### Computed density of states near the Fermi level and maximum zone-centre phonon frequency without LO shift across crystals of space group Fm-3m

For this exercise we computed the density of states near the Fermi level and maximum zone-centre phonon frequency without LO shift of 8 crystals of space group Fm-3m with r2SCAN, using the unnamed code, and collected the results in the following table. Unlike the other columns, the mean atomic mass was not calculated but simply follows from the formula of each crystal.

```
crystal    mean atomic mass (u)  DOS within 0.2 eV of the Fermi level (states/eV per atom)  max. phonon at Γ, no LO shift (cm⁻¹)
Ta3W                      181.7                                                      0.995                                   182
Ni3Sn                      73.7                                                      0.662                                   239
YAl3                       42.5                                                      0.549                                   260
LiAg7                      95.3                                                      0.278                                   273
Ca6SiBiN2                  50.6                                                      0.489                                   418
Sr2MgBiO6                  50.5                                                      0.609                                   719
Ba2TiTaO6                  59.9                                                      0.234                                   733
Ba2ZrNbO6                  55.5                                                      0.220                                   746
```

There is a general tendency in the table for the density of states near the Fermi level to decrease as the maximum zone-centre phonon frequency without LO shift increases. Contrary to this tendency, Sr2MgBiO6 has a higher maximum zone-centre phonon frequency without LO shift than LiAg7 (719 cm⁻¹ against 273 cm⁻¹), while its density of states near the Fermi level is higher (0.609 states/eV per atom against 0.278 states/eV per atom).